Exercise: band gaps for a set of crystals of space group R-3m

We calculated the band gaps for 9 crystals of space group R-3m with PBE in GPAW. The results are given in the table. The calculations started from structures that had been relaxed with r2SCAN. We obtained the mean atomic mass from the formula of each crystal, not from the calculations.

| crystal | mean atomic mass (u) | band gap (eV) |
|---|---|---|
| HfW | 181.2 | 0.0 |
| TaRu | 141.0 | 0.0 |
| Ba2PCl | 85.3 | 1.2 |
| Ga6O | 62.0 | 0.0 |
| ScCuF4 | 30.7 | 0.8 |
| Al6O | 25.4 | 0.0 |
| Si5GeN8 | 23.2 | 2.5 |
| B6O | 11.6 | 1.9 |
| B | 10.8 | 1.5 |

Crystals with a higher mean atomic mass mostly had a smaller band gap, though the tendency was not strict. Comparing Ba2PCl with Al6O gave a counterexample. The mean atomic mass of Ba2PCl, 85.3 u, was higher than that of Al6O, 25.4 u, whereas its band gap, 1.2 eV, was larger than the 0.0 eV found for Al6O. Another departure appeared when Si5GeN8 was compared with B. Although Si5GeN8 had a higher mean atomic mass (23.2 u versus 10.8 u), the band gap we obtained for it, 2.5 eV, was larger than that of B, which was 1.5 eV.